For 14 crystals that contain palladium, the table lists volume per atom, density of states near the Fermi level and formation energy. These are calculated values, obtained with WC in Quantum ESPRESSO. The mean atomic mass follows from the formula alone and needs no calculation of this kind.

```
crystal             volume per atom (Å³)  mean atomic mass (u)  DOS within 0.2 eV of the Fermi level (states/eV per atom)  formation energy (eV/atom)
Ni2Pd (CdI2 type)                 12.101                  74.6                                                      1.667                        0.08
TaPd3 (Cu3Au type)                15.156                 125.1                                                      1.617                       -0.34
CuPdO2 (R-3m)                     10.985                  50.5                                                      0.799                       -0.46
AuPd2Sn (P4/mmm)                  16.641                 132.1                                                      0.671                       -0.36
PdIrGe (P4/nmm)                   15.423                 123.8                                                      0.662                       -0.25
PdMoGe (P4/nmm)                   15.630                  91.7                                                      0.632                       -0.13
AgPd2Sn (P4/mmm)                  16.530                 109.9                                                      0.617                       -0.35
NbPd3 (I4/mmm)                    15.093                 103.0                                                      0.468                       -0.47
In2AuPd2 (P3m1)                   18.960                 127.9                                                      0.394                       -0.41
Li2InPd (F-43m)                   15.787                  58.8                                                      0.371                       -0.50
AlCuAgPd (F-43m)                  14.113                  76.2                                                      0.324                       -0.34
CuAgPdSb (F-43m)                  16.467                  99.9                                                      0.286                       -0.04
CuAgPdBi (F-43m)                  17.543                 121.7                                                      0.267                        0.06
CoPdO2 (R-3m)                     10.152                  49.3                                                      0.181                       -0.91
```

I can't see any clear relation between mean atomic mass and density of states near the Fermi level in this table. The mean atomic mass hardly differs between TaPd3 (125.1 u) and PdIrGe (123.8 u), whereas the density of states near the Fermi level does: 1.617 states/eV per atom for TaPd3, 0.662 states/eV per atom for PdIrGe. The density of states near the Fermi level ranges from 0.181 states/eV per atom for CoPdO2 up to 1.667 states/eV per atom for Ni2Pd.